**Calculated elastic constant C11, maximum zone-centre phonon frequency without LO shift and bulk modulus for crystals that contain indium**

Calculations with PET-OMat-S in UPET 0.3.1 gave the elastic constant C11, maximum zone-centre phonon frequency without LO shift and bulk modulus of the 8 crystals that contain indium listed here.

| crystal | C11 (GPa) | max. phonon at Γ, no LO shift (cm⁻¹) | bulk modulus (GPa) |
|---|---|---|---|
| Sc2Ga2InN5 (R3m) | 349.98 | 642.8 | 188.25 |
| GaIn3N4 (P-43m) | 181.14 | 568.8 | 128.34 |
| In2Ni (P4/mmm) | 125.42 | 197.0 | 73.94 |
| ZrInAuPd (P4mm) | 122.87 | 175.8 | 88.68 |
| Al2GaIn2As5 (R3m) | 103.28 | 354.1 | 56.67 |
| Al4In2As5P (P3m1) | 98.29 | 355.8 | 71.25 |
| InAg2Au (P4/mmm) | 97.82 | 134.9 | 84.96 |
| In4SbP3 (P3m1) | 79.48 | 301.5 | 49.33 |

Crystals with a higher bulk modulus tended to have a higher elastic constant C11 as well. Compared with Al2GaIn2As5, InAg2Au had a higher bulk modulus, 84.96 GPa against 56.67 GPa, but a lower elastic constant C11, 97.82 GPa against 103.28 GPa, contrary to the tendency.